Distance to the site's neighbours and change in volume per atom of point defects in crystals that contain magnesium

The table lists the distance to the site's neighbours and change in volume per atom of 7 point defects in crystals that contain magnesium, calculated with PET-OMat-S in UPET 0.3.1.

```
crystal	crystal structure	defect	mean distance to neighbours (Å)	change in volume (%)
Mg2ZnCd2HgTe6	C2	16.7% In	2.8722	0.6
Mg2Zn2SeS3	Cm	12.5% Ga, +1.6% biaxial strain in the (10-10) plane	2.4269	0.7
MgZn2Te3	Imm2	In-doped, cell of 30 atoms	2.8688	2.1
MgTiCu2	P4/mmm	25% Ta	2.6624	0.3
MgGeP2	I-42d	6.25% Ag	2.5046	-0.2
Mg3ZnSn2O8	R-3m	Ge-doped, cell of 28 atoms	1.8245	-2.5
MgBi2O6	P4_2/mnm	6.25% As	1.9082	-1.7
```

Mg2ZnCd2HgTe6 with 16.7% In has the largest distance to the site's neighbours in the table (2.8722 Å), and Ge-doped Mg3ZnSn2O8 has the smallest distance to the site's neighbours (1.8245 Å). Most crystals with a larger change in volume per atom also have a larger distance to the site's neighbours, with some exceptions. The trend does not always hold. Mg2Zn2SeS3 with 12.5% Ga has a larger change in volume per atom than MgTiCu2 with 25% Ta (0.7 % against 0.3 %), yet its distance to the site's neighbours is smaller: 2.4269 Å compared with 2.6624 Å.